A look at density of states near the Fermi level, work function and surface energy in films with (11-20) faces

For 7 films with (11-20) faces, the density of states near the Fermi level, work function and surface energy listed here come from calculations with PBEsol, carried out in the unnamed plane-wave code.

```
crystal          crystal structure   film  DOS within 0.2 eV of the Fermi level (states/eV per atom)  work function (eV)  surface energy (J/m²)
ZrHfNbN3(11-20)               P3m1  4.8 Å                                                        0.5                 3.6                    2.8
CoPt(11-20)                WC type  9.4 Å                                                        1.3                 4.9                    2.5
WMoSi2C4(11-20)               P3m1  6.2 Å                                                        0.3                 4.8                    2.3
VGe2(11-20)                 P6_222  6.3 Å                                                        0.6                 4.2                    1.6
Cu4Ag3Pt(11-20)                R3m  6.8 Å                                                        0.3                 4.5                    1.5
Ti2SeS(11-20)                P-6m2  9.8 Å                                                        0.8                 3.8                    1.3
Ni2AsP(11-20)                P-6m2  7.0 Å                                                        0.6                 5.1                    1.2
```

In this set of crystals, the work function does not appear to depend in any clear way on the density of states near the Fermi level.